Formation energy, minimum optical phonon frequency, Young's modulus and transverse speed of sound of crystals of space group Cm

For 16 crystals of space group Cm the table gives formation energy, minimum optical phonon frequency, Young's modulus and transverse speed of sound, each value calculated at the PET-OMAD-S level with UPET.

```
crystal       formation energy (eV/atom)  min. optical phonon at Γ (cm⁻¹)  Young's modulus (GPa)  transverse speed of sound (km/s)
AlGa7As5P3                       −0.3539                               47                  99.35                               2.9
GaIn4BP6                         −0.1074                               49                  95.30                               2.8
Sn9C                              0.2794                               28                  46.49                               1.7
Al4Ga2Sb3As3                     −0.2329                               47                  78.54                               2.6
InTlN2                            0.4039                               51                 114.16                               2.2
BeCd4Te3Se2                      −0.4371                               29                  45.25                               1.7
GaB2SbN2                         −0.4296                               78                  94.78                               3.0
Si5Ge3Sn4                         0.1714                               25                  64.66                               2.4
Sr4IBr7                          −2.1860                               12                  14.70                               1.2
Si11Sn                            0.0455                               59                 112.13                               4.0
Al5BP6                           −0.4247                               97                 119.17                               4.4
AlIn5As6                         −0.2318                               41                  67.69                               2.2
ZrHfV4                            0.0372                               75                  17.68                               0.8
Si3Ge3Pb2                         0.2031                               33                  71.82                               2.2
TaNbMo4P6                        −0.8497                              141                 278.53                               3.7
Nb3V3CN5                         −1.1409                              181                 432.33                               4.8
```

If you run down the column, Nb3V3CN5 has the highest minimum optical phonon frequency at 181 cm⁻¹, and Sr4IBr7 has the lowest at 12 cm⁻¹. Looking across the table, a higher Young's modulus tends to come with a higher minimum optical phonon frequency. Compare Si3Ge3Pb2 with ZrHfV4. The Young's modulus is higher for Si3Ge3Pb2 (71.82 GPa against 17.68 GPa), but the minimum optical phonon frequency of Si3Ge3Pb2 is lower (33 cm⁻¹ against 75 cm⁻¹). Of the crystals here, 3 contain nitrogen. Their mean minimum optical phonon frequency is 103 cm⁻¹, against 53 cm⁻¹ for the others.